## Films that contain lanthanum: mean nearest-neighbour distance and minimum direct gap

Values of mean nearest-neighbour distance and minimum direct gap are given for 14 films that contain lanthanum. All were calculated with PBE in Quantum ESPRESSO 7.5.

| crystal | crystal structure | film | mean nearest-neighbour distance (Å) | minimum direct gap (eV) |
|---|---|---|---|---|
| LaI3(10-10) | P6_3/m | 7.9 Å | 3.299 | 2.39 |
| LaBiS3(11-20) | P3m1 | 4.6 Å | 2.686 | 1.56 |
| La2SO2(11-20) | P-3m1 | 6.1 Å | 2.444 | 2.31 |
| La2O3(0001) | P-3m1 | 6.2 Å | 2.436 | 3.93 |
| La4Y2O9(100) | C2/m | 13.5 Å | 2.293 | 1.95 |
| LaCuSO(11-20) | P-6m2 | 8.0 Å | 2.196 | 1.94 |
| LaSO(110) | Cmce | 5.4 Å | 2.166 | 2.15 |
| LaLuO3(11-20) | P3m1 | 3.8 Å | 2.131 | 3.08 |
| LaAgO2(11-20) | R-3m | 3.8 Å | 2.079 | 2.92 |
| LaTaN2F2(110) | Cmc2_1 | 3.7 Å | 2.040 | 2.79 |
| LaGaO3(11-20) | R-3c | 8.4 Å | 2.039 | 2.66 |
| LaCuO2(11-20) | – | 8 Å, La at the surface | 1.935 | 2.15 |
| LaAlCu2O4(11-20) | – | 8 Å, Al at the surface | 1.928 | 2.14 |
| LaVO4(100) | I4_1/amd | 11.3 Å | 1.843 | 3.08 |

Between mean nearest-neighbour distance and minimum direct gap there is no evident correlation here. The 4 crystals that contain sulfur have a mean minimum direct gap of 1.99 eV, the remaining ones a mean of 2.71 eV.